So far, 11 crystals that contain niobium have been calculated with LAK in VASP 6.6.1, and their minimum direct gaps are listed in the table. The crystal structures used here had been relaxed beforehand with PBEsol. The mean atomic mass is not a calculated result but follows from the formula.

| crystal | mean atomic mass (u) | minimum direct gap (eV) |
|---|---|---|
| NbCu3S4 (P-43m) | 51.5 | 2.318 |
| NaNbO2 (P6_3/mmc) | 37.0 | 1.989 |
| NbGaC2 (P6_3mc) | 46.7 | 0.824 |
| NbN (I4_1md) | 53.5 | 0.949 |
| LiNbO3 (Amm2) | 29.6 | 3.899 |
| TaNb2SbO10 (P4mm) | 46.3 | 1.650 |
| Ba3NbGa3Si2O14 (P321) | 43.2 | 4.366 |
| KLiNb2O6 (R3) | 32.8 | 3.302 |
| Li2NbSbO6 (R3) | 32.5 | 3.746 |
| LiNbO3 (R-3c) | 29.6 | 3.155 |
| TaNb2VO10 (P-4) | 41.3 | 2.691 |

With some exceptions, the crystals whose minimum direct gap is larger show a lower mean atomic mass. For Ba3NbGa3Si2O14 and LiNbO3 (R-3c), things go the other way: Ba3NbGa3Si2O14 leads in minimum direct gap with 4.366 eV against 3.155 eV, but its mean atomic mass is higher, at 43.2 u compared with 29.6 u. Among these crystals, Ba3NbGa3Si2O14 has the largest minimum direct gap (4.366 eV) and NbGaC2 the smallest (0.824 eV). Taking the 8 crystals that contain oxygen separately, their mean minimum direct gap is 3.100 eV, and that of the others 1.364 eV.